**Crystals that contain iron: density of states near the Fermi level, degree of spin polarisation near the Fermi level and maximum atomic spin moment**

The table below lists the calculated density of states near the Fermi level, degree of spin polarisation near the Fermi level and maximum atomic spin moment of 8 crystals that contain iron. All values were obtained with r2SCAN in VASP 6.6.1. Before these calculations, all structures were relaxed with LDA.

| crystal | structure | DOS within 0.2 eV of the Fermi level (states/eV per atom) | degree of spin polarisation (%) | max. spin moment of an atom (μB) |
|---|---|---|---|---|
| Fe2CoNiB4 | Pm | 0.38 | 39.7 | 1.16 |
| HfTa2Fe | P4/mmm | 0.75 | 2.3 | 1.44 |
| Fe3NiB2 | Fmm2 | 0.42 | 31.9 | 2.40 |
| Fe2CoPtB2 | Fmm2 | 0.48 | 52.4 | 2.48 |
| Fe5Co3Ni2 | P4/mmm | 0.84 | 71.6 | 2.93 |
| Fe3Ni3Pt2 | P4mm | 0.62 | 54.3 | 3.10 |
| FeNi3Pt4 | P-4m2 | 0.78 | 56.0 | 3.27 |
| FeO | rock salt | 0.54 | 100.0 | 3.67 |

Among these crystals, FeO has the largest maximum atomic spin moment (3.67 μB), while Fe2CoNiB4 has the smallest (1.16 μB). The maximum atomic spin moment and the degree of spin polarisation near the Fermi level tend to rise together: a larger maximum atomic spin moment usually comes with a higher degree of spin polarisation near the Fermi level. Against this trend, HfTa2Fe has a larger maximum atomic spin moment than Fe2CoNiB4 (1.44 μB versus 1.16 μB), and still the degree of spin polarisation near the Fermi level of HfTa2Fe is lower: 2.3 % against 39.7 %. Crystals that contain boron, of which there are 3, show a mean maximum atomic spin moment of 2.01 μB, while the other crystals average 2.88 μB.